**Calculated elastic constant C13, elastic constant C33 and volume per atom of crystals that contain lithium**

This table covers 13 crystals that contain lithium. For each it gives elastic constant C13, elastic constant C33 and volume per atom, as calculated with PET-MAD-S 1.6 using UPET 0.3.1.

| crystal | C13 (GPa) | C33 (GPa) | volume per atom (Å³) |
|---|---|---|---|
| NaLiTaVO6 (R3) | 70.6 | 218 | 10.6 |
| LiCuH2 (P4/mmm) | 55.2 | 122 | 7.1 |
| Li8GeO6 (P6_3cm) | 46.4 | 147 | 9.2 |
| LiSbS3 (R3c) | 36.7 | 95 | 20.1 |
| Li4AsF (R-3m) | 30.3 | 80 | 13.2 |
| BaSrLi2Cl6 (P4/mmm) | 27.6 | 76 | 22.3 |
| Li2HgPbTe4 (I-42m) | 21.7 | 30 | 33.7 |
| Li3SI (R3) | 16.3 | 45 | 21.2 |
| Li4AsH (I4_1/a) | 15.8 | 72 | 15.3 |
| Ca4Li2CdAg (R-3m) | 13.2 | 55 | 27.6 |
| Li5Sb (R32) | 11.8 | 47 | 18.2 |
| LiSbS2 (R3m) | 11.6 | 28 | 24.9 |
| K2LiAs (P6_3/mmc) | 9.5 | 18 | 29.7 |

The volume per atom is largest for Li2HgPbTe4 (33.7 Å³) and smallest for LiCuH2 (7.1 Å³). Crystals with a higher elastic constant C33 mostly have a smaller volume per atom. BaSrLi2Cl6 and Li5Sb go against this. The elastic constant C33 of BaSrLi2Cl6 is higher, 76 GPa against 47 GPa. Yet its volume per atom is larger, 22.3 Å³ against 18.2 Å³. NaLiTaVO6 against LiCuH2 is a further exception. For NaLiTaVO6 the elastic constant C33 is 218 GPa, for LiCuH2 it is 122 GPa, so NaLiTaVO6 has the higher elastic constant C33. The volume per atom of NaLiTaVO6 is 10.6 Å³, which is larger than 7.1 Å³.